## Table: density of states near the Fermi level and Fermi velocity of elemental crystals

Each row of the table is one of 10 elemental crystals. The columns hold density of states near the Fermi level and Fermi velocity, and these were computed in FLEUR MaX-R8.1 with PBEsol. Before these calculations, each structure had been relaxed with PBE.

```
crystal  structure  DOS within 0.2 eV of the Fermi level (states/eV per atom)  mean Fermi velocity (×10⁵ m/s)
La             bcc                                                      2.968                           2.818
Ba             fcc                                                      1.670                           2.410
Nb             hcp                                                      1.404                           4.601
Pd             bcc                                                      1.345                           4.580
Mo             fcc                                                      1.298                           5.376
Sb             bcc                                                      0.628                          14.132
Cu             hcp                                                      0.337                           9.525
Cu             fcc                                                      0.311                          10.668
Ag        P6_3/mmc                                                      0.280                          13.505
Ag            C2/m                                                      0.274                          13.843
```

Sb has the highest Fermi velocity in the table, 14.132 ×10⁵ m/s. At the other end, Ba has the lowest Fermi velocity, 2.410 ×10⁵ m/s. Most crystals with a higher density of states near the Fermi level have a lower Fermi velocity. This is a tendency, not a strict rule. The tendency does not hold everywhere. Take Sb and Cu (fcc). The density of states near the Fermi level of Sb is 0.628 states/eV per atom and that of Cu (fcc) is 0.311 states/eV per atom, so Sb has the higher density of states near the Fermi level. Even so, the Fermi velocity of Sb is higher than that of Cu (fcc), 14.132 ×10⁵ m/s compared with 10.668 ×10⁵ m/s.